Films that contain lithium: surface energy, work function and density of states near the Fermi level

The table covers 11 films that contain lithium. Each row gives surface energy, work function and density of states near the Fermi level as calculated with PBE, using VASP 6.6.1.

```
crystal        crystal structure    film  surface energy (J/m²)  work function (eV)  DOS within 0.2 eV of the Fermi level (states/eV per atom)
Li2AuP(0001)            P6_3/mmc   7.8 Å                  0.387                 1.8                                                       0.09
Li2F(11-20)            CdI2 type   5.8 Å                  0.413                 2.5                                                       0.16
Li2AgSn(110)             Heusler   4.6 Å                  0.500                 3.4                                                       0.44
Li3In(100)                I4/mmm   8.4 Å                  0.603                 3.4                                                       0.45
LiHfGa(11-20)              P-6m2   4.4 Å                  1.182                 3.5                                                       1.16
Li3Mg2(100)                 C2/m  21.6 Å                  0.799                 3.6                                                       0.50
LiAl3(100)                I4/mmm   8.1 Å                  0.899                 4.0                                                       0.38
Li2Ag5(100)                 C2/m   4.9 Å                  0.732                 4.1                                                       0.27
LiCoAs(100)               P4/nmm   7.5 Å                  1.072                 4.1                                                       0.59
Li3Al2(0001)                R-3m  14.1 Å                  1.898                 4.2                                                       0.47
LiNiO2(001)             I4_1/amd   6.2 Å                  1.170                 5.0                                                       0.53
```

The density of states near the Fermi level ranges from 0.09 states/eV per atom for Li2AuP(0001) up to 1.16 states/eV per atom for LiHfGa(11-20). Crystals with a higher density of states near the Fermi level mostly have a higher surface energy as well, though not without exception. Against this tendency, LiCoAs(100) has a higher density of states near the Fermi level than Li3Al2(0001) (0.59 states/eV per atom against 0.47 states/eV per atom) and yet a lower surface energy (1.072 J/m² against 1.898 J/m²). Li2AgSn(110) and Li2Ag5(100) break the trend too: Li2AgSn(110) has the higher density of states near the Fermi level (0.44 states/eV per atom against 0.27 states/eV per atom), yet its surface energy of 0.500 J/m² is lower than the 0.732 J/m² of Li2Ag5(100).